**Calculated density of states near the Fermi level and lattice parameter a of crystals of space group Pmmm that contain copper**

We calculate the density of states near the Fermi level and lattice parameter a of 6 crystals of space group Pmmm that contain copper with LDA, using VASP, and collect the values in the table below.

| crystal | DOS within 0.2 eV of the Fermi level (states/eV per atom) | a (Å) |
|---|---|---|
| CuPt3 | 1.3 | 2.7195 |
| Co4Ni3Cu | 1.3 | 3.4000 |
| Cu2SeBr2 | 0.7 | 3.6843 |
| AlCuAgPt | 0.4 | 3.5565 |
| AlCuPbAs2 | 0.4 | 3.5484 |
| GaCdCu | 0.3 | 2.7516 |

The lattice parameter a does not follow the density of states near the Fermi level in any clear way here. Of all entries, Cu2SeBr2 reaches the largest lattice parameter a (3.6843 Å), while CuPt3 shows the smallest (2.7195 Å).